### Crystals of three elements: density of states near the Fermi level and Fermi velocity

Calculated density of states near the Fermi level and Fermi velocity for 12 crystals of three elements. Method: revPBE. Code: FLEUR MaX-R8.1. Structures were relaxed beforehand with a different method, PBEsol. Mean atomic mass was taken from the chemical formula. No calculation involved.

| crystal | structure | mean atomic mass (u) | DOS within 0.2 eV of the Fermi level (states/eV per atom) | mean Fermi velocity (×10⁵ m/s) |
|---|---|---|---|---|
| TaNbMo2 | Cmm2 | 116.44 | 0.658 | 6.112 |
| MnCoTe | half-Heusler | 80.49 | 0.405 | 4.765 |
| CoNiCu | I4mm | 60.39 | 0.847 | 3.282 |
| ZrVC | R3m | 51.39 | 0.825 | 3.071 |
| Cu2IN | C2 | 67.00 | 0.679 | 3.328 |
| AlFe2Co | P4/mmm | 49.40 | 0.905 | 2.495 |
| LuTlCu2 | Heusler | 126.61 | 0.304 | 7.958 |
| NiMoSi | half-Heusler | 60.91 | 0.992 | 2.086 |
| ZrTiN2 | R-3m | 41.78 | 0.389 | 6.836 |
| ZrSiGe2 | P-4m2 | 66.14 | 0.574 | 3.038 |
| AgPt2Ru | P3m1 | 149.78 | 1.142 | 3.221 |
| InCdGe | half-Heusler | 99.95 | 0.566 | 8.510 |

InCdGe has the highest Fermi velocity in the table, 8.510 ×10⁵ m/s. NiMoSi has the lowest, 2.086 ×10⁵ m/s. Most crystals here follow one pattern. The higher the Fermi velocity, the lower the density of states near the Fermi level. A few break it. One case that does not fit: CoNiCu against ZrSiGe2. The Fermi velocity of CoNiCu is higher (3.282 ×10⁵ m/s against 3.038 ×10⁵ m/s). Its density of states near the Fermi level is higher (0.847 states/eV per atom against 0.574 states/eV per atom).